**Calculated volume per atom, maximum zone-centre phonon frequency without LO shift and elastic constant C13 of crystals that contain barium**

The volume per atom, maximum zone-centre phonon frequency without LO shift and elastic constant C13 of 13 crystals that contain barium are given in the table below. None of these values is measured: each was calculated with SevenNet-0 in SevenNet 0.13.0.

| crystal | structure | volume per atom (Å³) | max. phonon at Γ, no LO shift (cm⁻¹) | C13 (GPa) |
|---|---|---|---|---|
| BaSrRu2O6 | P4/mmm | 13.023 | 548.22 | 113.8 |
| Ba3HfTi2O9 | P-3m1 | 13.670 | 740.88 | 92.0 |
| Ba3Sc2HfO9 | P-3m1 | 14.956 | 665.46 | 87.2 |
| Ba3Zr2TaO9 | P4/mmm | 15.003 | 580.29 | 87.3 |
| Ba3Sn2O7 | I4/mmm | 16.100 | 598.76 | 67.0 |
| BaTaSbO6 | P312 | 16.285 | 682.47 | 45.8 |
| BaZnNF | P4/nmm | 16.785 | 412.01 | 42.7 |
| Ba2GaAuO4 | P4/mmm | 17.135 | 358.43 | 44.1 |
| Ba2HgPdO4 | P4/mmm | 20.308 | 576.14 | 27.2 |
| Ba4SrO5 | I4/mmm | 21.252 | 364.30 | 44.6 |
| Ba3SeO2 | P-3m1 | 26.413 | 308.32 | 39.1 |
| BaPbSeS | R3m | 31.981 | 189.36 | 31.6 |
| Ba4ZnCdSn2 | R-3m | 37.988 | 61.99 | 12.6 |

Crystals whose elastic constant C13 is higher mostly turn out to have a smaller volume per atom. One exception concerns Ba4SrO5 and BaZnNF. The elastic constant C13 is higher for Ba4SrO5 (44.6 GPa) than for BaZnNF (42.7 GPa), while the volume per atom of Ba4SrO5, at 21.252 Å³, is larger than that of BaZnNF, at 16.785 Å³. BaSrRu2O6 comes out with the highest elastic constant C13 in the table, 113.8 GPa, whilst Ba4ZnCdSn2 has the lowest elastic constant C13, 12.6 GPa.